A table of crystals that contain ruthenium with their density and volume per atom

We consider 9 crystals that contain ruthenium. Their density and volume per atom, given in the table, are results of PBE calculations carried out in VASP. Unlike the other columns, the mean atomic mass is not calculated but obtained from the formula of each crystal.

```
crystal	structure	density (g/cm³)	volume per atom (Å³)	mean atomic mass (u)
CaRu7	P6/mmm	5.68	27.3	93.45
LiRuSe2	P-6m2	5.88	18.8	66.49
ScRu3	Pm-3n	9.33	15.5	87.04
RuSi5	P6/mmm	4.41	15.1	40.25
TiRu2	P6/mmm	9.23	15.0	83.34
PtRu3	Fm-3m	14.07	14.7	124.57
PtRu3	Pm-3n	14.17	14.6	124.57
AlRu4	P-3m1	10.33	13.9	86.25
CoRu2	P6_3/mmc	11.17	12.9	87.02
```

The volume per atom ranges from 12.9 Å³ for CoRu2 to 27.3 Å³ for CaRu7. A general tendency may be observed here: the higher the density, the smaller, as a rule, the volume per atom.

The tendency does not hold in every case. Compare LiRuSe2 and RuSi5: the former has the higher density (5.88 g/cm³ against 4.41 g/cm³), but its volume per atom is larger (18.8 Å³ against 15.1 Å³). Density is the mean atomic mass divided by the volume per atom. For LiRuSe2 the volume per atom is larger than for RuSi5, but the mean atomic mass is also larger, 66.49 u against 40.25 u, and by enough to make LiRuSe2 the denser crystal.